## Table: band gaps of crystals of three elements

This table collects calculated band gaps for 16 crystals of three elements. The calculations used HSE06@PBE and were carried out in GPAW 26.7.0. The crystal structures were relaxed with r2SCAN before these calculations. Mean atomic masses are taken from the chemical formulas, not from the calculations.

```
crystal             mean atomic mass (u)  band gap (eV)
Si3C2O10 (C2)                       17.9            7.8
YOF (half-Heusler)                  41.3            7.7
Al2SiO5 (Cmcm)                      20.3            7.7
CaCO3 (R-3c)                        20.0            7.2
LuAl3O6 (R3)                        35.2            7.1
Mg2SiO4 (Pnma)                      20.1            6.7
Li2BrCl (Imma)                      32.3            6.5
TaAlO4 (C2/m)                       45.3            6.0
MgZnO2 (Pmm2)                       30.4            3.3
CdSiP2 (I-42d)                      50.6            2.0
YTlSe2 (I4/mcm)                    112.8            1.9
Ag2CO3 (P2_1/m)                     46.0            1.8
LiBiO3 (R-3c)                       52.8            1.8
Ga3As2P (Imm2)                      65.0            1.7
SrPbO3 (Imma)                       68.6            1.0
Li9Bi2Sb (Immm)                     50.2            0.9
```

Si3C2O10 shows the largest band gap in the table (7.8 eV). The smallest band gap belongs to Li9Bi2Sb (0.9 eV). As a rule, the mean atomic mass falls as the band gap rises, although individual crystals deviate. Compare YTlSe2 and Li9Bi2Sb: the band gap is 1.9 eV for YTlSe2 and 0.9 eV for Li9Bi2Sb, so YTlSe2 has the larger band gap. Its mean atomic mass is nevertheless higher, at 112.8 u against 50.2 u. Splitting the table, the 3 crystals that contain aluminium give a mean band gap of 6.9 eV and the others a mean of 3.9 eV.